Calculations were carried out with Quantum ESPRESSO 7.5 at the PBE level for 6 crystals of space group P-1 that contain phosphorus. The lattice parameter c, volume per atom and lattice parameter b obtained are listed below.

\begin{tabular}{lrrr}
\hline
crystal & c (Å) & volume per atom (Å³) & b (Å) \\
\hline
Ca8SbAsP2I4 & 8.834 & 31.681 & 8.8150 \\
RuP4 & 7.578 & 15.766 & 7.1984 \\
V2CdP4O14 & 7.928 & 12.421 & 7.0454 \\
V2ZnP4O14 & 7.780 & 12.025 & 6.9424 \\
YW6P4Cl4 & 6.594 & 18.823 & 6.5652 \\
MnP4 & 5.866 & 14.646 & 5.8358 \\
\hline
\end{tabular}

The lattice parameter b ranges from 5.8358 Å for MnP4 to 8.8150 Å for Ca8SbAsP2I4. A tendency is observed for the lattice parameter c to be larger where the lattice parameter b is larger. RuP4 goes against this: its lattice parameter b is larger than that of V2CdP4O14 (7.1984 Å against 7.0454 Å), yet its lattice parameter c is smaller (7.578 Å against 7.928 Å).